Computed minimum direct gap and effective hole mass across crystals of four elements

None of the values below were measured. The minimum direct gap and effective hole mass of these 12 crystals of four elements were calculated with PBEsol+D3 in GPAW. These values rest on structures that had already been relaxed with a different method, PBEsol. Mean atomic mass comes straight from the formula rather than from the calculations. Not every crystal listed here is guaranteed to be makeable. Calculations of this kind cannot settle that, and some exist only on paper.

| crystal | structure | minimum direct gap (eV) | mean atomic mass (u) | hole mass (mₑ) |
|---|---|---|---|---|
| AlGaInAs3 | Imm2 | 0.5 | 73 | 0.090 |
| MgZnHgTe3 | Imm2 | 0.7 | 112 | 0.164 |
| Zn3Cd3SeS5 | P3m1 | 1.1 | 64 | 0.336 |
| Al2GaInN4 | P3m1 | 1.2 | 37 | 0.653 |
| AlGaHgSe4 | I-4 | 1.4 | 88 | 0.290 |
| Zn3CdSeS3 | Pm | 1.5 | 60 | 0.353 |
| Zn3PbSe2S2 | Cmm2 | 1.5 | 78 | 0.713 |
| Cs2Pb2Br3Cl3 | P-4m2 | 1.6 | 103 | 0.149 |
| Al2InAsP2 | P3m1 | 1.6 | 51 | 0.247 |
| NaCuH2O2 | C2 | 2.3 | 20 | 2.678 |
| Si2GeSnO8 | Cmm2 | 2.4 | 31 | 1.381 |
| Si2GeSnO8 | Immm | 2.5 | 31 | 1.325 |

By and large, the larger the effective hole mass, the lower the mean atomic mass. Not every pair fits. With an effective hole mass of 0.713 mₑ, Zn3PbSe2S2 is ahead of Al2InAsP2 at 0.247 mₑ, but its mean atomic mass of 78 u is higher than the 51 u of Al2InAsP2. On average, the effective hole mass comes to 1.795 mₑ for the 3 crystals that contain oxygen, and to 0.333 mₑ for the rest.